Crystals that contain germanium and their mean nearest-neighbour distance and elastic constant C44

The table that follows gathers 13 crystals that contain germanium together with their mean nearest-neighbour distance and elastic constant C44. The values are not measured but calculated, with PBEsol as implemented in CP2K.

\begin{tabular}{lrrr}
\hline
crystal & structure & mean nearest-neighbour distance (Å) & C44 (GPa) \\
\hline
SrGeO3 & cubic perovskite & 2.0859 & 141 \\
SrAlGeH & P3m1 & 2.1397 & 40 \\
RuGe2 & I4/mcm & 2.5774 & 73 \\
BaPd2GeP & P4mm & 2.7070 & 49 \\
TiPdGe & half-Heusler & 2.5610 & 76 \\
Ge7Sn8C & F-43m & 2.5586 & 34 \\
BaGeO3 & cubic perovskite & 2.1366 & 143 \\
GeSnS2 & P4/mmm & 2.8062 & 23 \\
Sc2GeTe4 & I-4m2 & 2.8827 & 24 \\
LaNbGe3 & P6\_3/mmc & 2.7336 & 68 \\
GeSe & R3m & 2.6940 & 38 \\
Si7Ge & P-4m2 & 2.3703 & 72 \\
Ge2SnPb & P-4m2 & 2.7233 & 29 \\
\hline
\end{tabular}

No crystal in the table exceeds BaGeO3 in elastic constant C44 (143 GPa), and none falls below GeSnS2 (23 GPa). On the whole, crystals with a larger mean nearest-neighbour distance have a lower elastic constant C44, although there are exceptions. I note an exception in RuGe2 and SrAlGeH. Although RuGe2 has a larger mean nearest-neighbour distance (2.5774 Å) than SrAlGeH (2.1397 Å), its elastic constant C44 of 73 GPa is higher than the 40 GPa found for SrAlGeH. Averaged over the 3 crystals that contain tin, the elastic constant C44 is 29 GPa. For the remaining crystals the mean is 72 GPa. Although the mean nearest-neighbour distance of SrAlGeH (2.1397 Å) is close to that of BaGeO3 (2.1366 Å), their elastic constants C44 differ markedly, at 40 GPa and 143 GPa.